This exercise uses calculated data for 13 films with (110) faces. The table gives surface energy and minimum direct gap, obtained with PBEsol in VASP 6.6.1.

| crystal | crystal structure | film | surface energy (J/m²) | minimum direct gap (eV) |
|---|---|---|---|---|
| RbK2Cl3(110) | I4/mmm | 6.3 Å | 0.119 | 4.9 |
| CsBr(110) | CsCl type | 12.0 Å | 0.152 | 4.0 |
| RbCl(110) | CsCl type | 13.7 Å | 0.192 | 4.3 |
| AgGaS2(110) | I-42d | 4.0 Å | 0.369 | 2.7 |
| Ba2PtH6(110) | Cmce | 8.2 Å | 0.554 | 2.1 |
| CaHF(110) | half-Heusler | 9.5 Å | 0.608 | 4.3 |
| BaS(110) | rock salt | 6.7 Å | 0.786 | 1.1 |
| ScPO4(110) | I4_1/amd | 7.0 Å | 0.902 | 4.2 |
| ScAlGaN3(110) | I4mm | 4.3 Å | 1.078 | 1.3 |
| LiZnN(110) | half-Heusler | 10.3 Å | 1.155 | 0.6 |
| ScPdSb(110) | half-Heusler | 4.4 Å | 1.312 | 0.5 |
| InN(110) | zinc blende | 7.1 Å | 1.438 | 0.7 |
| AlGaO3(110) | C2/m | 8.7 Å | 1.653 | 2.7 |

- Look at the column for the surface energy. Its largest entry, 1.653 J/m², is that of AlGaO3(110). Its smallest entry, 0.119 J/m², is that of RbK2Cl3(110).
- Compare any two crystals in the table. In most cases, the one with the higher surface energy has the smaller minimum direct gap.
- An example against the trend is AlGaO3(110) compared with BaS(110). With 1.653 J/m² against 0.786 J/m², AlGaO3(110) has the higher surface energy. Its minimum direct gap, however, is larger: 2.7 eV against 1.1 eV.
- Of the crystals in the table, 3 contain nitrogen. Their average surface energy is 1.224 J/m². For the remaining crystals the average is 0.665 J/m².